The table below lists the density, mean nearest-neighbour distance and formation energy of 6 crystals that contain tungsten, which I calculated with PBE+D3(BJ) in VASP. Unlike the other columns, the mean atomic mass came from the formula alone.

| crystal | density (g/cm³) | mean nearest-neighbour distance (Å) | mean atomic mass (u) | formation energy (eV/atom) |
|---|---|---|---|---|
| WMoTe2Se2 (P3m1) | 8.74 | 2.601 | 115.5 | -0.366 |
| Nb2W2TeSe7 (Pm) | 8.15 | 2.563 | 102.8 | -0.638 |
| NbW2MoSe8 (Imm2) | 8.20 | 2.542 | 99.0 | -0.654 |
| NbWSe3S (Cm) | 7.68 | 2.491 | 91.0 | -0.783 |
| ZrWTeS3 (P-6m2) | 6.75 | 2.584 | 83.1 | -0.910 |
| TaVW2S8 (Pmm2) | 6.75 | 2.395 | 71.3 | -1.004 |

Every crystal held the same position whether the table was sorted by formation energy or by mean atomic mass.